# Crystals that contain aluminium: mean nearest-neighbour distance and formation energy

Calculations with PBE in GPAW gave the mean nearest-neighbour distance and formation energy shown here. The set covers 8 crystals that contain aluminium.

| crystal | mean nearest-neighbour distance (Å) | formation energy (eV/atom) |
|---|---|---|
| AlCo (R-3m) | 2.4998 | -0.24 |
| Al2RhRu (Pm) | 2.5880 | -0.88 |
| AlGa2SbAs2 (P1) | 2.5199 | -0.30 |
| Al4CuAu (Cccm) | 2.6217 | -0.20 |
| TaAl4C4 (P-3m1) | 2.0215 | -0.22 |
| AlCu2Ag (P-6m2) | 2.4880 | 0.18 |
| AlInBi2 (P3m1) | 2.8316 | 0.05 |
| Al2CuRu (P4mm) | 2.5748 | -0.48 |

Plotted against the formation energy, the mean nearest-neighbour distance shows no clear pattern. The formation energy spans from -0.88 eV/atom for Al2RhRu to 0.18 eV/atom for AlCu2Ag.